### Mean nearest-neighbour distance and surface energy of films with (110) faces that contain copper

For 9 films with (110) faces that contain copper, mean nearest-neighbour distance and surface energy were calculated with PET-OMat-S, using UPET 0.3.1. The results are collected below.

```
crystal       crystal structure    film  mean nearest-neighbour distance (Å)  surface energy (J/m²)
ZnNi2Cu(110)            Heusler   6.0 Å                                2.436                    1.7
CoNiCu(110)                I4mm   5.3 Å                                2.443                    2.2
AlNi2Cu(110)               Pmm2   4.2 Å                                2.447                    1.5
CoNi2Cu(110)               P4mm   5.3 Å                                2.447                    2.3
NiCu3(110)                 Pmmm   6.2 Å                                2.490                    1.6
AlGaCu(110)        half-Heusler   8.1 Å                                2.501                    1.1
Al2CuRu(110)             P4/mmm   8.6 Å                                2.553                    1.7
AlCu(110)                P4/mmm  15.8 Å                                2.597                    1.2
MgCuSb(110)        half-Heusler   8.7 Å                                2.624                    0.7
```

In general, the mean nearest-neighbour distance decreases as the surface energy increases, though not in every case. Compare CoNi2Cu(110) and ZnNi2Cu(110). With 2.3 J/m², the surface energy of CoNi2Cu(110) is higher than the 1.7 J/m² of ZnNi2Cu(110), yet its mean nearest-neighbour distance, 2.447 Å, is larger than 2.436 Å.

The tendency likewise fails for Al2CuRu(110) and AlNi2Cu(110). With 1.7 J/m² against 1.5 J/m², Al2CuRu(110) has the higher surface energy, while its mean nearest-neighbour distance (2.553 Å) is larger than that of AlNi2Cu(110) (2.447 Å). The mean nearest-neighbour distance ranges from 2.436 Å for ZnNi2Cu(110) to 2.624 Å for MgCuSb(110).